Formation energy and transverse speed of sound, crystals that contain sulfur

Calculated formation energy and transverse speed of sound for 13 crystals that contain sulfur. Method r2SCAN, program unnamed.

| crystal | structure | formation energy (eV/atom) | transverse speed of sound (km/s) |
|---|---|---|---|
| Sn3SeS2 | P-3m1 | -0.408 | 2.4 |
| In4Se3S3 | R32 | -0.694 | 2.0 |
| ZnAg2SnS4 | Pmn2_1 | -0.507 | 1.9 |
| Zn6Se5S | R3 | -0.864 | 2.4 |
| Sn3PbSeS3 | P4/mmm | -0.454 | 2.3 |
| ZnS | P6_3mc | -0.997 | 2.9 |
| Mg2SnS3 | Immm | -1.180 | 3.3 |
| ZrSO | P2_13 | -2.816 | 3.4 |
| Ge2SeS | P4/mmm | -0.131 | 3.2 |
| Y3Au3Se4S2 | R3 | -1.212 | 1.5 |
| Cd5HgSeS5 | P31m | -0.717 | 1.7 |
| Sn4S5 | I4/m | -0.405 | 2.1 |
| ZnGa2CdCu2S6 | P1 | -0.762 | 2.7 |

The table gives no clear link between formation energy and transverse speed of sound. Ge2SeS has the highest formation energy in the table, -0.131 eV/atom. ZrSO has the lowest, -2.816 eV/atom.